Computed density of states near the Fermi level and Fermi velocity of crystals that contain copper

I computed density of states near the Fermi level and Fermi velocity for 12 crystals that contain copper with PBE, using FLEUR MaX-R8.1. The results are in the table. The structures were relaxed beforehand with PBEsol. The mean atomic mass is not a calculated result. It follows from the formula.

| crystal | mean atomic mass (u) | DOS within 0.2 eV of the Fermi level (states/eV per atom) | mean Fermi velocity (×10⁵ m/s) |
|---|---|---|---|
| CuAuO2 (R-3m) | 73 | 0.48 | 3.3 |
| ScInCu2 (Heusler) | 72 | 0.36 | 6.0 |
| MgCuSn (half-Heusler) | 69 | 0.34 | 10.0 |
| Cu2AgBi (F-43m) | 111 | 0.36 | 7.6 |
| CuSe (wurtzite) | 71 | 0.72 | 4.9 |
| Al2CuRh (Heusler) | 55 | 0.35 | 8.5 |
| CuRh (CsCl type) | 83 | 1.32 | 3.2 |
| TaCuW2 (P4mm) | 153 | 0.44 | 3.9 |
| Cu2Pt (P-3m1) | 107 | 0.36 | 8.2 |
| Nb2Cu (P4/mmm) | 83 | 0.69 | 4.4 |
| CoNi2Cu (C2/m) | 60 | 1.03 | 2.7 |
| In2CuSn (C2/m) | 103 | 0.39 | 11.1 |

Crystals with a higher density of states near the Fermi level mostly have a lower Fermi velocity. CuSe and CuAuO2 go against this. CuSe has the higher density of states near the Fermi level (0.72 states/eV per atom against 0.48 states/eV per atom), yet its Fermi velocity is higher: 4.9 ×10⁵ m/s against 3.3 ×10⁵ m/s. The density of states near the Fermi level ranges from 0.34 states/eV per atom for MgCuSn to 1.32 states/eV per atom for CuRh.